Below you'll find ionisation energy, electron affinity and minimum direct gap for 9 films that contain arsenic. These are calculated values (optB88-vdW, run in SIESTA). The atomic positions and cells were relaxed with PBE first, and the calculations here were run on those structures.

| crystal | crystal structure | film | ionisation energy (eV) | electron affinity (eV) | minimum direct gap (eV) |
|---|---|---|---|---|---|
| In2AsP(110) | I-42d | 4.3 Å | 5.288 | 3.543 | 1.853 |
| AlGa2SbAs2(11-20) | P3m1 | 4.2 Å | 5.215 | 3.663 | 1.645 |
| Ga2SbAs(11-20) | R3m | 4.2 Å | 5.065 | 3.835 | 1.577 |
| GaInAs2(11-20) | P3m1 | 8.4 Å | 5.200 | 4.069 | 1.131 |
| AlGa2As3(010) | Imm2 | 6.1 Å | 5.351 | 4.892 | 0.861 |
| BaGa2As2(010) | P2_1/c | 20.2 Å | 4.241 | 3.574 | 0.775 |
| SrZn2As2(11-20) | P-3m1 | 6.4 Å | 3.937 | 3.287 | 0.650 |
| In2SbAs(100) | P-4m2 | 6.8 Å | 4.713 | 4.366 | 0.523 |
| AlGa2As2N(010) | Imm2 | 7.7 Å | 4.547 | 4.337 | 0.210 |

Crystals with a higher ionisation energy mostly have a larger minimum direct gap as well, though not in every case. AlGa2As3(010) and AlGa2SbAs2(11-20) go against it. The ionisation energy of AlGa2As3(010) is higher than that of AlGa2SbAs2(11-20) (5.351 eV and 5.215 eV), but the minimum direct gap of AlGa2As3(010) is smaller: 0.861 eV compared with 1.645 eV.